All entries in the table come from r2SCAN calculations in the unnamed code and give the maximum atomic spin moment, change in volume per atom and maximum gap near the Fermi level of 11 point defects in crystals that contain silicon.

| crystal | crystal structure | defect | max. spin moment of an atom (μB) | change in volume (%) | max. gap near the Fermi level (eV) |
|---|---|---|---|---|---|
| SiO2 | I-42d | 12.5% Li | 0.548 | 5.98 | 4.83 |
| SnSiO4 | Cmmm | Nb-doped, cell of 24 atoms | 0.479 | 0.05 | 2.10 |
| Si2N2O | Cmc2_1 | 25% Sb | 0.324 | 5.75 | 2.40 |
| SiN2 | Pa-3 | Bi-doped, cell of 48 atoms | 0.149 | 4.84 | 2.04 |
| ZnCdSi2P4 | I-4 | Au-doped, cell of 40 atoms | 0.146 | −0.77 | 1.22 |
| ZnSiN2 | I-42d | Li-doped, cell of 32 atoms | 0.141 | −0.09 | 3.76 |
| SiSn6O8 | F-43m | 8.33% Bi | 0.128 | −0.84 | 0.40 |
| Si5GeN8 | I-4 | 20% In | 0.118 | 10.26 | 2.60 |
| Si4GeSnC4 | I-4 | Ga-doped, cell of 40 atoms | 0.112 | 0.24 | 0.90 |
| BaSi2 | Pnma | Au-doped, cell of 48 atoms | 0.103 | 0.15 | 0.38 |
| SiC | R3m | 3.12% O | 0.000 | 0.45 | 0.45 |

The maximum atomic spin moment is largest for SiO2 with 12.5% Li, at 0.548 μB, and smallest for SiC with 3.12% O, at 0.000 μB. Across the table, a larger maximum atomic spin moment and a larger maximum gap near the Fermi level generally occur together. The trend does not hold for Nb-doped SnSiO4 and Li-doped ZnSiN2, among others: Nb-doped SnSiO4 has the larger maximum atomic spin moment of the two (0.479 μB against 0.141 μB) but a smaller maximum gap near the Fermi level (2.10 eV against 3.76 eV). The comparison of Bi-doped SiN2 with Si5GeN8 with 20% In also runs against the tendency. Bi-doped SiN2 has a larger maximum atomic spin moment, 0.149 μB compared with 0.118 μB, while its maximum gap near the Fermi level, 2.04 eV, is smaller than that of Si5GeN8 with 20% In, 2.60 eV. Grouping the crystals by whether they contain oxygen gives a mean maximum atomic spin moment of 0.370 μB for the 4 that do and 0.110 μB for the others.